**Calculated values of density and mean nearest-neighbour distance across crystals that contain caesium**

For 12 crystals that contain caesium, we report the density and mean nearest-neighbour distance as obtained from calculations with SevenNet-l3i5, run in SevenNet 0.13.0. No calculation is needed for the mean atomic mass, which is obtained from the composition given by the formula.

```
crystal              density (g/cm³)  mean nearest-neighbour distance (Å)  mean atomic mass (u)
CsAlSiO4 (C2)                   3.52                                 1.87                    36
CsAlSiO4 (Pna2_1)               3.52                                 1.86                    36
CsBrF6 (R-3)                    3.60                                 2.07                    41
Cs2CdCl2F2 (I4/mmm)             3.74                                 2.53                    70
Cs4NbTlBr12 (R-3m)              4.01                                 2.91                    99
CsBr (CsCl type)                4.16                                 3.81                   106
Cs2SnI3Br3 (R3m)                4.19                                 3.06                   112
CsHf2AlS5O (Amm2)               4.84                                 2.32                    69
Cs2CuF4 (I4/mmm)                4.85                                 2.32                    58
Cs4PtRuF12 (P-3m1)              4.86                                 2.24                    59
CsYSn2O6 (I-42m)                6.56                                 2.22                    56
CsInSn2O6 (P4/mmm)              6.83                                 2.21                    58
```

The mean nearest-neighbour distance is largest for CsBr, with 3.81 Å, and smallest for CsAlSiO4 (Pna2_1), with 1.86 Å. In general, the mean atomic mass follows the mean nearest-neighbour distance: where the mean nearest-neighbour distance is larger, the mean atomic mass is usually higher too. Set against Cs4PtRuF12, Cs2CuF4 breaks the pattern: with 2.32 Å its mean nearest-neighbour distance is larger than the 2.24 Å of Cs4PtRuF12, but with 58 u its mean atomic mass is lower than the 59 u of Cs4PtRuF12.